**Calculated gap between filled and empty levels and maximum shift of a host atom for point defects in crystals that contain molybdenum**

Calculated gap between filled and empty levels and maximum shift of a host atom of 9 point defects in crystals that contain molybdenum are collected in the table. All values were obtained with PBE+D3(BJ) in VASP 6.6.1.

| crystal | crystal structure | defect | gap between filled and empty levels (eV) | max. shift of a host atom (Å) |
|---|---|---|---|---|
| W2MoS6 | Cm | S vacancy (site 5 of 6), cell of 26 atoms | 0.315 | 0.068 |
| Mo4TeSe4S3 | Cm | Te-on-Se antisite (site 4 of 4), cell of 24 atoms | 0.604 | 0.054 |
| W2Mo2Se3S5 | P3m1 | S vacancy (site 5 of 5), cell of 35 atoms | 0.485 | 0.033 |
| Mo2TeSeS2 | P3m1 | Mo vacancy (next to 3 S and 3 Te), cell of 23 atoms | 0.000 | 0.154 |
| WMoSe3S | P3m1 | Se vacancy (site 1 of 3), cell of 23 atoms | 0.000 | 0.044 |
| WMoTeSe3 | Imm2 | W vacancy (next to 2 Se and 4 Te), cell of 23 atoms | 0.000 | 0.133 |
| W3MoSe8 | Pmm2 | Mo-on-W antisite (site 1 of 3), cell of 24 atoms | 0.795 | 0.007 |
| WMoSe4 | P-6m2 | Se interstitial, cell of 25 atoms | 0.000 | 0.324 |
| Mo2TeSe3 | P3m1 | Te-on-Se antisite (site 3 of 3), cell of 24 atoms | 0.463 | 0.048 |

- Values of the maximum shift of a host atom lie between 0.007 Å, for the Mo-on-W antisite in W3MoSe8, and 0.324 Å, for the Se interstitial in WMoSe4.
- Crystals with a larger maximum shift of a host atom tend to have a smaller gap between filled and empty levels.
- Compared with the Se vacancy in WMoSe3S, the S vacancy in W2MoS6 has a larger maximum shift of a host atom (0.068 Å against 0.044 Å) but a larger gap between filled and empty levels (0.315 eV against 0.000 eV), contrary to the trend.